Each row below is one of 9 films that contain carbon, with its ionisation energy, band gap and electron affinity as calculated by CP2K 2026.2 using LDA. Before these calculations, the crystal structures had been relaxed with PBE.

| crystal | crystal structure | film | ionisation energy (eV) | band gap (eV) | electron affinity (eV) |
|---|---|---|---|---|---|
| Si3PbC4(11-20) | P3m1 | 8.1 Å | 4.45 | 0.25 | 4.191 |
| Al2TeC(11-20) | – | 7 Å, Te at the surface | 4.80 | 0.75 | 4.050 |
| Al2CS(11-20) | R3m | 6.9 Å | 4.89 | 1.03 | 3.851 |
| TiSiC2(10-10) | P6_3mc | 14.0 Å | 5.02 | 0.45 | 4.571 |
| SiC(110) | zinc blende | 7.7 Å, H-capped | 5.09 | 2.06 | 3.025 |
| SiPbC2(11-20) | P3m1 | 3.4 Å | 5.17 | 0.71 | 4.461 |
| Si3GeC2(100) | Imm2 | 8.1 Å | 5.24 | 0.23 | 5.016 |
| Si3SnC4(11-20) | P3m1 | 6.4 Å | 5.38 | 0.66 | 4.715 |
| In2CS(11-20) | R3m | 3.8 Å | 5.44 | 0.96 | 4.481 |

- Of all entries, SiC(110) has the smallest electron affinity and Si3GeC2(100) the largest, at 3.025 eV and 5.016 eV respectively.
- Looking at band gap and electron affinity side by side, most crystals with a larger band gap show a smaller electron affinity.
- An example that goes the other way: the band gap of Si3SnC4(11-20) (0.66 eV) is larger than that of Si3PbC4(11-20) (0.25 eV), and still Si3SnC4(11-20) has a larger electron affinity, 4.715 eV compared with 4.191 eV.